**Table of minimum direct gaps for crystals that contain oxygen**

For 15 crystals that contain oxygen I calculated the minimum direct gaps with r2SCAN0, running the calculations in VASP. The results are in the table that follows. Before these calculations, I relaxed the crystal structures with PBEsol. I did not calculate the mean atomic mass. It comes directly from the chemical formula.

```
crystal,structure,minimum direct gap (eV),mean atomic mass (u)
Ba2SnPbO6,Fm-3m,2.02,69.7
ScInCu2O4,P-3m1,4.17,43.9
Ti3SnO8,Cmmm,4.48,32.5
ScAlCu2O4,C2/m,4.51,32.9
Y3TaO7,Cmme,4.54,50.9
YV2InO8,I-4,4.63,36.1
ScAgO2,I4_1/amd,4.71,46.2
Ta2Zn2O7,Fd-3m,4.79,55.0
SrTiO3,cubic perovskite,4.80,36.7
YTaO4,Cmmm,5.39,55.6
TiO2,P3_221,6.19,26.6
ZrO2,Pca2_1,6.83,41.1
LuScTa2O8,P2,6.93,59.2
Zr2GeO6,C2,7.16,39.0
SiO2,P4_2/mnm,8.89,20.0
```

The minimum direct gap and the mean atomic mass do not appear to be related in any clear way here. The minimum direct gap ranges from 2.02 eV for Ba2SnPbO6 to 8.89 eV for SiO2.